# Table of maximum zone-centre phonon frequency without LO shift, volume per atom, minimum optical phonon frequency and Fermi velocity for crystals of space group P-3m1

The table below lists the maximum zone-centre phonon frequency without LO shift, volume per atom, minimum optical phonon frequency and Fermi velocity of 10 crystals of space group P-3m1, all calculated with PBEsol in GPAW.

```
crystal  max. phonon at Γ, no LO shift (cm⁻¹)  volume per atom (Å³)  min. optical phonon at Γ (cm⁻¹)  mean Fermi velocity (×10⁵ m/s)
MnCdTe2                                152.12                 24.98                               70                             3.9
ZrTa                                   190.26                 19.84                              -98                             2.9
CuPdSb2                                223.58                 19.60                               94                             7.7
MnZnSe2                                203.80                 18.67                               84                             3.3
ZnNiSn2                                237.51                 18.61                              121                             8.9
PdPtSe2                                179.35                 18.16                               57                             4.7
Ta2Nb                                  171.26                 17.63                               97                             3.9
Al2CuAu                                271.40                 16.58                              103                             9.8
NbMo2                                  240.11                 15.92                              204                             7.6
W2Mo                                   231.79                 15.58                              159                             7.8
```

As a rule of thumb for this table, the maximum zone-centre phonon frequency without LO shift is higher in crystals whose Fermi velocity is higher. MnCdTe2 and ZrTa go against this. Although MnCdTe2 has the higher Fermi velocity of the two, 3.9 ×10⁵ m/s against 2.9 ×10⁵ m/s, its maximum zone-centre phonon frequency without LO shift is lower, 152.12 cm⁻¹ against 190.26 cm⁻¹. PdPtSe2 and MnZnSe2 are another exception: PdPtSe2 has the higher Fermi velocity (4.7 ×10⁵ m/s against 3.3 ×10⁵ m/s), yet its maximum zone-centre phonon frequency without LO shift is lower, at 179.35 cm⁻¹ compared with 203.80 cm⁻¹. The highest Fermi velocity belongs to Al2CuAu (9.8 ×10⁵ m/s). The lowest Fermi velocity belongs to ZrTa (2.9 ×10⁵ m/s). A short word on reading the phonon frequencies below: where a value is negative, the frequency is in fact imaginary, which means the structure is unstable in this form.